Record of change in volume per atom, substitution energy and distance to the site's neighbours for phosphorus-doped crystals

Below: change in volume per atom, substitution energy and distance to the site's neighbours for 15 phosphorus-doped crystals, as calculated with LDA in CP2K 2026.2.

| crystal | crystal structure | defect | change in volume (%) | substitution energy (eV) | mean distance to neighbours (Å) |
|---|---|---|---|---|---|
| ZrSeS | C2/m | P-doped, cell of 36 atoms | −0.8 | 2.5 | 2.53 |
| Si3Ge2SnC2 | Pmm2 | P-doped, +3% biaxial strain in the (001) plane, cell of 32 atoms | −0.3 | −0.2 | 2.36 |
| GeS | R3m | P-doped, cell of 32 atoms | −1.2 | 1.0 | 2.59 |
| Si3Ge2Sn2C3 | P3m1 | P-doped, cell of 30 atoms | 3.8 | −0.2 | 2.21 |
| ZrSnS4 | P2/m | P-doped, cell of 24 atoms | 1.1 | 1.7 | 2.45 |
| Si3Ge2 | Cm | P-doped, cell of 30 atoms | −0.7 | 0.3 | 2.34 |
| SiGe3Sn2 | P3m1 | P-doped, cell of 24 atoms | −0.5 | 0.2 | 2.50 |
| Si2Ge5Sn | P3m1 | P-doped, cell of 32 atoms | −0.3 | 0.3 | 2.40 |
| Si5Sn | P3m1 | P-doped, cell of 24 atoms | −0.7 | 0.3 | 2.43 |
| Zr2SeS3 | P3m1 | P-doped, cell of 24 atoms | 1.4 | 2.1 | 2.49 |
| Si5Ge2 | Imm2 | P-doped, cell of 28 atoms | −1.3 | 0.1 | 2.32 |
| ZrMo3Te8 | Pm | P-doped, cell of 24 atoms | −0.3 | 0.4 | 2.45 |
| SiGe3 | P-6m2 | P-doped, cell of 32 atoms | −0.6 | 0.2 | 2.36 |
| Bi2Sb4Te9 | Cm | P-doped, cell of 30 atoms | −2.3 | 1.1 | 2.94 |
| TeSe | P3_221 | P-doped, +1.6% biaxial strain in the (0001) plane, cell of 24 atoms | −1.8 | 0.6 | 2.58 |

Similar distance to the site's neighbours did not mean similar substitution energy here. For P-doped SiGe3Sn2 and P-doped Zr2SeS3 the distance to the site's neighbours was 2.50 Å and 2.49 Å, while the substitution energy was 0.2 eV and 2.1 eV. Crystals with a larger distance to the site's neighbours mostly had a higher substitution energy as well.

P-doped GeS and P-doped Zr2SeS3 were one exception. Although P-doped GeS had the larger distance to the site's neighbours (2.59 Å, against 2.49 Å for P-doped Zr2SeS3), its substitution energy of 1.0 eV was lower than the 2.1 eV of P-doped Zr2SeS3. The comparison of P-doped Bi2Sb4Te9 with P-doped ZrSeS likewise gave an exception. With 2.94 Å, P-doped Bi2Sb4Te9 had the larger distance to the site's neighbours (2.53 Å for P-doped ZrSeS), but its substitution energy (1.1 eV) was lower than that of P-doped ZrSeS (2.5 eV). For the 4 crystals that contain sulfur, the mean substitution energy came to 1.8 eV. For the remaining crystals it came to 0.3 eV.

The defects were neutral. Their energies were taken with atoms exchanged with the pure elements.